Calculated minimum direct gaps of crystals of three elements

Listed below are 16 crystals of three elements together with their minimum direct gaps, as calculated with B3LYP in VASP. Before these calculations, all structures were relaxed with PBEsol. It should be kept in mind that the mean atomic mass follows from the formula alone and is not a computed result.

| crystal | minimum direct gap (eV) | mean atomic mass (u) |
|---|---|---|
| ScInN2 (Cmmm) | 2.81 | 47 |
| TaNbO5 (I4mm) | 3.04 | 51 |
| ZrGe3O8 (Cmmm) | 4.01 | 36 |
| Hf3SnO8 (P-43m) | 6.06 | 65 |
| Ta3Al3N8 (Pm) | 3.97 | 53 |
| SrHfO3 (R3m) | 6.12 | 63 |
| Cd6SeS5 (P3m1) | 2.13 | 76 |
| Hf3Si3N8 (R3) | 4.43 | 52 |
| NaInF4 (R-3m) | 6.89 | 36 |
| BeSO4 (I-4) | 9.43 | 18 |
| LiBrF (I4/mmm) | 2.31 | 35 |
| LiCdN (half-Heusler) | 0.58 | 44 |
| Ge2SiN4 (Cc) | 4.47 | 33 |
| Tl3AsS3 (R3m) | 1.88 | 112 |
| CdSiN2 (P3m1) | 1.03 | 42 |
| SrIF (P4/nmm) | 5.94 | 78 |

No clear connection between the minimum direct gap and the mean atomic mass emerges from these data. The minimum direct gap spans a range from 0.58 eV for LiCdN to 9.43 eV for BeSO4.